Calculated minimum direct gap, volume per atom and formation energy of crystals of space group P-6m2

For 18 crystals of space group P-6m2, we calculated the minimum direct gap, volume per atom and formation energy with r2SCAN+D3(BJ), using the unnamed code, and the results are collected in the table below. The mean atomic mass is included for reference and is obtained from the formula alone, not from the calculations.

```
crystal   minimum direct gap (eV)  mean atomic mass (u)  volume per atom (Å³)  formation energy (eV/atom)
Y2ScAlO6                     3.65                    35                  12.6                     −3.7263
SiGeO4                       5.06                    27                  18.6                     −2.3039
SiCO4                        6.17                    17                  13.2                     −1.7527
W3MoS8                       1.55                    75                  17.9                     −1.0165
WMoSe2S2                     0.65                    84                  19.2                     −0.8303
InS                          1.24                    73                  26.4                     −0.7620
GaInSeS                      1.22                    74                  25.5                     −0.7183
GaSe                         1.46                    74                  24.5                     −0.6824
InSe                         0.83                    97                  29.6                     −0.6660
MoSnS4                       1.21                    57                  20.1                     −0.5682
WSnS4                        1.30                    72                  20.1                     −0.5283
Ga2TeSe                      0.63                    87                  27.4                     −0.5192
InTe                         0.76                   121                  36.0                     −0.4506
K3Li3Bi2                     0.65                    70                  33.3                     −0.4038
WTeSe                        0.62                   130                  22.9                     −0.3179
GaHgSeS                      0.21                    95                  26.6                     −0.3114
B2PN                         0.56                    17                  13.3                      0.1308
InBPN                        0.96                    43                  17.4                      0.2962
```

Crystals with a higher formation energy tend to have a smaller minimum direct gap. Compare WSnS4 with WMoSe2S2. The formation energy is higher for WSnS4 (−0.5283 eV/atom against −0.8303 eV/atom), but the minimum direct gap of WSnS4 is larger (1.30 eV against 0.65 eV).

Whether all of these crystals can be made is not something these calculations reveal, and some of them have so far existed only on paper.